The table below lists the surface energy and electron affinity of 15 films with (001) faces, all calculated with PBEsol in VASP.

```
crystal        crystal structure    film  surface energy (J/m²)  electron affinity (eV)
La2SO6(001)                 C2/c  11.9 Å                   0.79                     1.0
CsCl(001)              rock salt   3.4 Å                   0.11                     1.2
Sr2TiO4(001)              I4/mmm  12.5 Å                   0.72                     2.1
LuN(001)               rock salt   7.0 Å                   1.34                     3.1
SrZnO2(001)                 Pnma   5.6 Å                   0.91                     3.2
Al2Ge2O7(001)               C2/c   4.6 Å                   1.47                     3.3
LuNbO4(001)                 P2/c   5.2 Å                   0.96                     3.4
YCrO3(001)                  Pnma   5.2 Å                   1.60                     3.5
MgGeO2(001)                 Pnma  10.1 Å                   0.53                     3.7
HfSe2(001)                P2_1/c  16.2 Å                   0.72                     4.5
RuSe2(001)                  Pa-3  12.0 Å                   1.19                     4.6
AlGaInN3(001)               P2_1   4.9 Å                   2.07                     4.6
AgBr(001)              rock salt  14.2 Å                   0.19                     4.6
BiAsO4(001)               I4_1/a  11.6 Å                   0.56                     4.7
SnO2(001)               P4_2/mnm   8.0 Å                   2.07                     5.9
```

If you compare the surface energy with the electron affinity crystal by crystal, no clear trend appears.